Calculations with PET-OMAD-S in UPET gave the mean nearest-neighbour distance and surface energy of 10 films with (111) faces, which are collected in the table.

| crystal | crystal structure | film | mean nearest-neighbour distance (Å) | surface energy (J/m²) |
|---|---|---|---|---|
| Al3Cu(111) | Cu3Au type | 11.2 Å | 2.6728 | 0.9 |
| Rb2SnCl6(111) | Fm-3m | 5.8 Å | 2.6516 | 0.1 |
| W(111) | bcc | 5.5 Å | 2.5536 | 3.7 |
| NbIr3(111) | Cu3Au type | 9.1 Å | 2.6367 | 2.6 |
| Ta(111) | bcc | 4.7 Å | 2.5955 | 3.0 |
| NiAu3(111) | Cu3Au type | 6.8 Å | 2.7189 | 1.2 |
| Au(111) | bcc | 12.4 Å | 2.7193 | 1.2 |
| Pd(111) | fcc | 11.2 Å | 2.7344 | 1.5 |
| Ag2O(111) | Pn-3m | 5.4 Å | 2.0519 | 0.6 |
| AgAu3(111) | Cu3Au type | 4.7 Å | 2.8687 | 1.0 |

The surface energy ranges from 0.1 J/m² for Rb2SnCl6(111) to 3.7 J/m² for W(111). Within this set, the surface energy gives no clear indication of the mean nearest-neighbour distance.